# Calculated Young's modulus and mean nearest-neighbour distance for a set of crystals that contain zirconium

For 9 crystals that contain zirconium, the Young's modulus and mean nearest-neighbour distance were computed with PET-OMat-S in UPET. The table shows them. These results say nothing about whether every crystal here can be made, and some exist only on paper.

| crystal | Young's modulus (GPa) | mean nearest-neighbour distance (Å) |
|---|---|---|
| ZrCr2N3 (P-3m1) | 312.35 | 2.1263 |
| Zr2TaSi2 (P4/mbm) | 237.42 | 2.5944 |
| Zr2Ti2VN5 (Immm) | 329.81 | 2.1641 |
| ZrTi2WN4 (P2/m) | 329.05 | 2.1485 |
| Zr2NbCN2 (Immm) | 368.04 | 2.2624 |
| ZrTiVSi3 (Amm2) | 169.84 | 2.6393 |
| ZrHfTi2Si6Ge2 (C2) | 210.84 | 2.6228 |
| Zr2Ti2Si5Ge3 (C2) | 203.18 | 2.6345 |
| ZrTi7N4 (Cm) | 286.34 | 2.0922 |

ZrTiVSi3 has the largest mean nearest-neighbour distance in the table (2.6393 Å). The smallest mean nearest-neighbour distance belongs to ZrTi7N4 (2.0922 Å). As a tendency, a higher Young's modulus goes with a smaller mean nearest-neighbour distance. Not every pair follows the tendency. Zr2NbCN2 has a higher Young's modulus than ZrTi7N4 (368.04 GPa against 286.34 GPa), yet its mean nearest-neighbour distance of 2.2624 Å is larger than the 2.0922 Å of ZrTi7N4.